# A look at the Debye temperature, Young's modulus and Poisson's ratio of crystals that contain zinc

Using LAMMPS and Stillinger-Weber, I worked out the Debye temperature, Young's modulus and Poisson's ratio of 7 crystals that contain zinc. The results are gathered in the table.

| crystal | elastic Debye temperature (K) | Young's modulus (GPa) | Poisson's ratio |
|---|---|---|---|
| ZnHg3Te2Se2 (Pm) | 161.9 | 45.8 | 0.3437 |
| ZnCd2HgTe4 (Cm) | 178.3 | 49.1 | 0.3184 |
| ZnCd6Te6Se (Cm) | 199.3 | 55.1 | 0.2981 |
| Zn3CdHg2Se6 (Cm) | 226.9 | 68.0 | 0.3134 |
| Zn2Cd2Te2SeS (Pm) | 248.8 | 72.5 | 0.3017 |
| ZnCd3TeSe2S (Cm) | 258.8 | 77.3 | 0.2748 |
| ZnCd4Se3S2 (Cm) | 288.1 | 88.0 | 0.2591 |

ZnCd4Se3S2 has the highest Debye temperature here (288.1 K), while ZnHg3Te2Se2 sits at the other end with 161.9 K. The order by Young's modulus and the order by Debye temperature are identical for every crystal in the table. On average, the Debye temperature is 265.2 K for the 3 crystals that contain sulfur and 191.6 K for the rest.